Using VASP 6.6.1 with PBEsol, I obtained the ionisation energy, electron affinity and band gap of 9 films with (101) faces, listed in the table below.

| crystal | crystal structure | film | ionisation energy (eV) | electron affinity (eV) | band gap (eV) |
|---|---|---|---|---|---|
| Ba3Lu2O6(101) | I4/mmm | 12.6 Å | 4.082 | 1.377 | 2.7 |
| Bi2SO2(101) | I4/mmm | 10.9 Å | 4.778 | 3.136 | 1.6 |
| Gd2SeO2(101) | I4/mmm | 10.9 Å | 3.221 | 1.700 | 1.5 |
| Li4WO4(101) | I4/m | 5.8 Å | 3.645 | 2.270 | 1.4 |
| Cs2RbIn3Te6(101) | – | 8 Å, Cs at the surface | 4.424 | 3.114 | 1.3 |
| Li3Mg4CuN4(101) | – | 12 Å, Cu at the surface | 3.473 | 2.332 | 1.1 |
| Ti2SeO3(101) | – | 10 Å, Se at the surface | 6.368 | 5.498 | 0.9 |
| In2CdSe4(101) | I-42m | 15.5 Å | 5.705 | 4.866 | 0.8 |
| BaZn2P2(101) | I4/mmm | 11.4 Å | 4.583 | 4.178 | 0.4 |

As a rule, though with some exceptions, I find a smaller band gap for crystals whose electron affinity is larger. The tendency does not hold for Bi2SO2(101) and Li4WO4(101). The electron affinity of Bi2SO2(101) is larger (3.136 eV, against 2.270 eV for Li4WO4(101)). Its band gap is larger (1.6 eV, against 1.4 eV). Of the crystals in the table, Ba3Lu2O6(101) has the largest band gap (2.7 eV) and BaZn2P2(101) the smallest (0.4 eV).